# Density of states near the Fermi level and work function of films with (010) faces

This table holds calculated values of the density of states near the Fermi level and work function for 9 films with (010) faces. The calculations were done in GPAW 26.7.0 at the PBE level.

| crystal | crystal structure | film | DOS within 0.2 eV of the Fermi level (states/eV per atom) | work function (eV) |
|---|---|---|---|---|
| TiNbGe2(010) | Cmmm | 4.8 Å | 0.71 | 3.78 |
| HfTiSi2(010) | – | 10 Å, Hf at the surface | 0.70 | 3.94 |
| TiNbAl6(010) | C2/m | 7.7 Å | 0.64 | 4.35 |
| Nb3W3S2O10(010) | – | 11 Å, S at the surface | 0.51 | 4.43 |
| PtGe2(010) | Pnnm | 15.7 Å | 0.45 | 4.52 |
| Ta3Nb2W5(010) | – | 12 Å, Nb at the surface | 0.81 | 4.61 |
| CuAu(010) | C2/m | 13.7 Å | 0.35 | 4.67 |
| CoCuSi2(010) | Pmn2_1 | 10.4 Å | 0.41 | 4.69 |
| PtSi(010) | – | 7 Å, Pt at the surface | 0.38 | 4.87 |

Crystals with a higher density of states near the Fermi level mostly have a smaller work function, although this is a tendency rather than a strict rule. Not every pair follows this. Although Ta3Nb2W5(010) has a higher density of states near the Fermi level than TiNbAl6(010) (0.81 states/eV per atom against 0.64 states/eV per atom), its work function is larger (4.61 eV against 4.35 eV). PtSi(010) has the largest work function of the table, 4.87 eV. At the other end is TiNbGe2(010), with 3.78 eV.